Crystals with the Heusler structure: lattice parameter a, density of states near the Fermi level and density

The table lists the lattice parameter a, density of states near the Fermi level and density of 15 crystals with the Heusler structure, calculated with r2SCAN in VASP 6.6.1. The mean atomic mass follows from the chemical formula alone and did not need any calculation.

```
crystal  mean atomic mass (u)  a (Å)  DOS within 0.2 eV of the Fermi level (states/eV per atom)  density (g/cm³)
HfGaNi2                    91   6.01                                                        0.7            11.16
LiCu2Ge                    52   5.83                                                        0.2             6.92
LiGa2Pd                    63   6.11                                                        0.2             7.36
TiZn2Pd                    71   6.13                                                        0.5             8.23
LiIn2Rh                    85   6.47                                                        0.4             8.31
MgIr2Si                   109   5.98                                                        0.3            13.56
LiNi2Si                    38   5.49                                                        0.6             6.11
MgAlIr2                   109   6.06                                                        0.2            13.01
Ti2NiIr                    87   6.10                                                        0.9            10.12
LuInAu2                   171   6.87                                                        0.4            14.01
ScInPt2                   137   6.56                                                        0.4            12.96
LiIn2Pt                   108   6.55                                                        0.2            10.21
CdAg2Pb                   134   7.01                                                        0.3            10.34
YCdAu2                    149   6.93                                                        0.5            11.88
TiTaMo2                   105   6.38                                                        1.2            10.75
```

For the lattice parameter a, the extremes are CdAg2Pb at 7.01 Å and LiNi2Si at 5.49 Å. On the whole, the lattice parameter a is larger where the mean atomic mass is higher.

The tendency does not hold for MgIr2Si and LiIn2Rh: MgIr2Si has the higher mean atomic mass, 109 u against 85 u, but a smaller lattice parameter a, 5.98 Å against 6.47 Å. Averaged over the 3 crystals that contain nickel, the lattice parameter a is 5.87 Å, compared with 6.41 Å for the rest.